Computed lattice parameter a, heat capacity at 300 K and maximum zone-centre phonon frequency without LO shift for crystals with the half-Heusler structure

The values in the table are the lattice parameter a, heat capacity at 300 K and maximum zone-centre phonon frequency without LO shift of 11 crystals with the half-Heusler structure, each calculated with PET-OMAD-S in UPET 0.3.1.

```
crystal  a (Å)  isobaric heat capacity at 300 K (J/(K·mol of atoms))  max. phonon at Γ, no LO shift (cm⁻¹)
RuWSi    5.762                                                 22.86                                 304.7
LiAlSi   5.899                                                 21.33                                 371.8
NbCoSb   5.903                                                 24.24                                 223.3
NbFeBi   6.007                                                 23.66                                 247.7
ScNiSb   6.036                                                 23.69                                 245.2
TiPtSn   6.153                                                 23.78                                 213.7
YNiBi    6.391                                                 24.47                                 185.8
YPtSb    6.533                                                 24.39                                 185.4
YPdBi    6.627                                                 24.68                                 162.4
YPtBi    6.647                                                 24.73                                 164.8
CaAuBi   6.841                                                 24.95                                 182.1
```

- No crystal in the table exceeded the lattice parameter a of CaAuBi, which came to 6.841 Å, and none fell below the 5.762 Å of RuWSi.
- Where the maximum zone-centre phonon frequency without LO shift was higher, the lattice parameter a was usually smaller.
- The tendency did not hold for CaAuBi and YPdBi. Although CaAuBi had the higher maximum zone-centre phonon frequency without LO shift, 182.1 cm⁻¹ against 162.4 cm⁻¹, its lattice parameter a was larger (6.841 Å against 6.627 Å).
- Where only one element changed, moving down its group, the lattice parameter a went up steadily: YNiBi 6.391 Å, YPdBi 6.627 Å, YPtBi 6.647 Å.
- Averaged over the 4 crystals that contain yttrium, the lattice parameter a came to 6.550 Å. For the others it was 6.086 Å.